All 9 point defects in crystals that contain phosphorus in the table were run through SevenNet with SevenNet-0+D3(BJ) to obtain their defect formation energy and maximum shift of a host atom.

| crystal | crystal structure | defect | defect formation energy (eV) | max. shift of a host atom (Å) |
|---|---|---|---|---|
| Al5GaP6 | C222 | P interstitial, cell of 25 atoms | 2.343 | 0.98 |
| AlGa10InAs2P10 | P1 | P interstitial, cell of 25 atoms | 0.890 | 0.83 |
| In6As5P | Cm | As vacancy (site 2 of 5), cell of 35 atoms | 1.352 | 0.58 |
| NaSrIn3P4 | P-43m | P-on-In antisite, cell of 36 atoms | 0.781 | 0.46 |
| AlGa2InAsP3 | Pm | Ga vacancy (next to 4 P), cell of 31 atoms | 2.764 | 0.41 |
| GaAlP2 | P-4m2 | Ga vacancy, cell of 31 atoms | 2.884 | 0.35 |
| Al2GaP3 | P3m1 | P vacancy (next to 1 Al and 3 Ga), cell of 23 atoms | 2.962 | 0.35 |
| Al3In3As5P | Pmm2 | As-on-In antisite (site 2 of 3), cell of 24 atoms | 1.015 | 0.14 |
| B5As2P3 | R3m | Li interstitial, cell of 41 atoms | 0.259 | 0.11 |

At the top of the range sits the P interstitial in Al5GaP6, with a maximum shift of a host atom of 0.98 Å. The Li interstitial in B5As2P3 is at the bottom with 0.11 Å. Knowing the maximum shift of a host atom of a crystal here says little about its defect formation energy. Those that contain gallium, 5 in number, average a maximum shift of a host atom of 0.58 Å. For the other crystals the mean is 0.32 Å. These are neutral defects, with energies given for exchange of atoms with the pure elements.